Computed minimum direct gaps of crystals of four elements

This page collects the minimum direct gaps of 10 crystals of four elements, as calculated with revPBE in FLEUR MaX-R8.1. For the structures, we used geometries relaxed with PBE. Unlike the other columns, the mean atomic mass comes straight from the formula rather than from the calculations.

| crystal | mean atomic mass (u) | minimum direct gap (eV) |
|---|---|---|
| BaZr2PbO6 (P4/mmm) | 62.30 | 3.42 |
| Na6BrClO2 (P4/mmm) | 28.53 | 2.12 |
| Li6BrClO2 (P4/mmm) | 18.90 | 4.75 |
| BaTiTe2H2 (Pmm2) | 73.74 | 0.31 |
| Sr2HfTiO6 (I4/m) | 49.76 | 2.76 |
| Sr2ZrSnO6 (I4/m) | 48.12 | 3.88 |
| Ba2HfTiO6 (P4/mmm) | 59.70 | 1.96 |
| Sr2HfSnO6 (P4/mmm) | 56.84 | 2.78 |
| TaInSn2O6 (P4/mmm) | 62.92 | 1.84 |
| ZnSnSeS (P3m1) | 73.78 | 1.32 |

The minimum direct gap is largest for Li6BrClO2 and smallest for BaTiTe2H2, at 4.75 eV and 0.31 eV respectively. Broadly speaking, crystals whose minimum direct gap is larger mostly have a lower mean atomic mass. This does not hold for BaZr2PbO6 and Na6BrClO2. The minimum direct gap of BaZr2PbO6 is larger (3.42 eV against 2.12 eV), but its mean atomic mass of 62.30 u is higher than the 28.53 u of Na6BrClO2. These results say nothing about whether every crystal here can actually be made. Some are known only from calculations.